Logged here are 7 crystals that contain iodine with their minimum direct gaps, computed at the rSCAN level using GPAW 26.7.0. These runs used structures relaxed previously with r2SCAN+D3(BJ). The column of mean atomic mass comes from the chemical formula, not from the calculations.

```
crystal        mean atomic mass (u)  minimum direct gap (eV)
SI2 (rutile)                     95                    1.230
PI3 (P6_3)                      103                    2.217
SeI2 (rutile)                   111                    1.143
AsI3 (P6_3)                     114                    2.233
SbI3 (P6_3)                     126                    2.124
TeI2 (rutile)                   127                    1.004
HgI (I4/mmm)                    164                    2.258
```

Of the crystals listed, HgI has the largest minimum direct gap, at 2.258 eV, whilst TeI2 has the smallest, at 1.004 eV. Sorting by mean atomic mass does not bring the minimum direct gap into any recognisable order here.

Nearly matching mean atomic mass values, 126 u for SbI3 and 127 u for TeI2, sit alongside a clear difference in minimum direct gap, 2.124 eV against 1.004 eV. Replacing one element by its heavier neighbour in the same group does not shift the minimum direct gap consistently one way, as PI3 2.217 eV, AsI3 2.233 eV, SbI3 2.124 eV shows.